Crystals of space group P1, calculated volume per atom, lattice parameter c, effective hole mass and effective electron mass

The following table contains calculated values of the volume per atom, lattice parameter c, effective hole mass and effective electron mass for 7 crystals of space group P1. The calculations were carried out in the unnamed code with r2SCAN+D3(BJ).

```
crystal       volume per atom (Å³)  c (Å)  hole mass (mₑ)  electron mass (mₑ)
BeCu2GeTeSe3                  21.2   6.69             0.2                 0.2
GaIn2Se3                      27.8   8.62             0.3                 0.1
AlGa3Te10                     32.2   8.35             0.3                 0.4
Zr4Se3S5                      21.4   6.52             0.4                 0.7
ZnGa2CdCu2S6                  19.5   6.61             0.5                 0.2
GaAg2BSe3S                    20.6   6.40             0.8                 0.2
Zn4SiGe3N8                    11.5   6.32             1.2                 0.2
```

For most entries, a larger effective hole mass is accompanied by a smaller lattice parameter c. GaIn2Se3 and BeCu2GeTeSe3 run against this tendency. Although GaIn2Se3 has the larger effective hole mass (0.3 mₑ, compared with 0.2 mₑ for BeCu2GeTeSe3), its lattice parameter c of 8.62 Å is larger than the 6.69 Å of BeCu2GeTeSe3.